For 7 point defects in crystals that contain carbon, we calculated the density of states near the Fermi level and distance to the site's neighbours with PBE, using VASP. The results are collected in the table below.

| crystal | crystal structure | defect | DOS within 0.4 eV of the Fermi level (states/eV per atom) | mean distance to neighbours (Å) |
|---|---|---|---|---|
| TiMoC | P3m1 | S-doped, cell of 27 atoms | 0.591 | 2.28 |
| Nb5C2N3 | Cm | Ta-doped, cell of 30 atoms | 0.451 | 2.24 |
| Nb4AlC3 | P6_3/mmc | 25% Si | 0.344 | 2.93 |
| TiTaNbC3 | P3m1 | Zr-doped, cell of 24 atoms | 0.332 | 2.27 |
| LuNi2B2C | I4/mmm | 10% Fe | 0.311 | 2.02 |
| TaSiC2 | P3m1 | 12.5% N, +4.5% biaxial strain in the (0001) plane | 0.305 | 2.05 |
| Si4GeSnC4 | Cm | N-doped, cell of 30 atoms | 0.170 | 1.99 |

Broadly, where the distance to the site's neighbours is larger, the density of states near the Fermi level is higher too. The trend does not hold for Nb4AlC3 with 25% Si and S-doped TiMoC. Although the distance to the site's neighbours of Nb4AlC3 with 25% Si is larger (2.93 Å versus 2.28 Å), its density of states near the Fermi level (0.344 states/eV per atom) is lower than that of S-doped TiMoC (0.591 states/eV per atom).

The distance to the site's neighbours ranges from 1.99 Å for N-doped Si4GeSnC4 to 2.93 Å for Nb4AlC3 with 25% Si. Averaged over the 3 crystals that contain niobium, the distance to the site's neighbours is 2.48 Å. For the remaining crystals it is 2.08 Å.